# Electron affinity, ionisation energy, minimum direct gap and mean nearest-neighbour distance of films that contain oxygen

The table lists electron affinity, ionisation energy, minimum direct gap and mean nearest-neighbour distance for 9 films that contain oxygen. All values were calculated with r2SCAN+D3(BJ)-ATM in the unnamed plane-wave code.

| crystal | crystal structure | film | electron affinity (eV) | ionisation energy (eV) | minimum direct gap (eV) | mean nearest-neighbour distance (Å) |
|---|---|---|---|---|---|---|
| HfSiO4(010) | Cmmm | 9.8 Å | 5.430 | 7.027 | 1.7 | 1.847 |
| NbGaO4(001) | P2/c | 9.9 Å | 4.168 | 7.226 | 3.1 | 1.883 |
| TiO2(101) | I4_1/amd | 14.0 Å | 4.981 | 7.747 | 3.3 | 1.871 |
| Li2O(311) | antifluorite | 13.8 Å | 1.216 | 4.318 | 3.3 | 1.879 |
| Li2MgZrO4(100) | I-4m2 | 6.3 Å | 1.891 | 5.311 | 3.4 | 2.042 |
| Li2TaNbO6(11-20) | R-3 | 5.2 Å | 3.348 | 7.200 | 3.9 | 1.862 |
| LaScO3(001) | Pnma | 8.5 Å | 1.884 | 5.945 | 4.1 | 2.117 |
| KSrCO3F(11-20) | P-6m2 | 10.5 Å | 1.405 | 5.725 | 4.3 | 1.817 |
| HfO2(101) | P4_2/nmc | 8.8 Å | 2.248 | 7.067 | 5.0 | 2.062 |

The highest ionisation energy in the table belongs to TiO2(101), at 7.747 eV, and the lowest to Li2O(311), at 4.318 eV. On the whole, electron affinity follows ionisation energy: where the ionisation energy is higher, the electron affinity tends to be larger.

The trend does not hold for NbGaO4(001) and HfSiO4(010). Although the ionisation energy of NbGaO4(001) is higher (7.226 eV versus 7.027 eV), its electron affinity is smaller (4.168 eV versus 5.430 eV). For the 3 entries that contain lithium, the mean ionisation energy comes to 5.610 eV, while the rest come to 6.790 eV.